# Computed elastic constant C11, elastic constant C33, elastic constant C13 and maximum zone-centre phonon frequency without LO shift for crystals of three elements

The table below gives the elastic constant C11, elastic constant C33, elastic constant C13 and maximum zone-centre phonon frequency without LO shift for 17 crystals of three elements, all of them calculated with PET-OMAD-S in UPET 0.3.1.

```
crystal            C11 (GPa)  C33 (GPa)  C13 (GPa)  max. phonon at Γ, no LO shift (cm⁻¹)
ScBN2 (P4/mmm)           542      414.0        140                                   745
NbSi4C5 (P3m1)           393      428.4        116                                   854
CdTiO3 (R-3)             281      204.6        107                                   668
HfTiC2 (P4/mmm)          456      532.5        105                                   646
InCuO2 (R-3m)            176      332.3        102                                   651
Sc4AlN5 (R-3m)           428      436.9         94                                   680
Ag6AsP (P4/mmm)          144      143.5         93                                   163
Nb3Al3N8 (R-3m)          336      461.9         92                                   903
Zn3Al2Pt3 (R3m)          182      112.6         81                                   364
AlIn2N3 (P-3m1)          349      410.4         81                                   591
HfNbC (R3m)              265      266.4         77                                   598
Al10WMo (P312)           246      281.7         76                                   393
AlInTe3 (R-3)             78       73.1         36                                   260
La2ScGa9 (P-3m1)         127      122.6         35                                   238
TlCu2Se2 (I4/mmm)         77       56.7         31                                   195
LiAuSn2 (P-3m1)           46       51.1         15                                   385
Ca2SbI (R-3m)             54       38.5         15                                   199
```

The elastic constant C33 and the maximum zone-centre phonon frequency without LO shift broadly go together in this table. A higher elastic constant C33 usually comes with a higher maximum zone-centre phonon frequency without LO shift. I find a departure from this tendency in Ag6AsP and LiAuSn2. The elastic constant C33 is 143.5 GPa for Ag6AsP and 51.1 GPa for LiAuSn2, so it is higher for Ag6AsP, yet the maximum zone-centre phonon frequency without LO shift of Ag6AsP, 163 cm⁻¹, is lower than the 385 cm⁻¹ of LiAuSn2. The 3 crystals that contain niobium have a mean maximum zone-centre phonon frequency without LO shift of 785 cm⁻¹, compared with 441 cm⁻¹ for the remaining ones. At 903 cm⁻¹, the maximum zone-centre phonon frequency without LO shift of Nb3Al3N8 is the highest in the table. The lowest maximum zone-centre phonon frequency without LO shift, 163 cm⁻¹, belongs to Ag6AsP.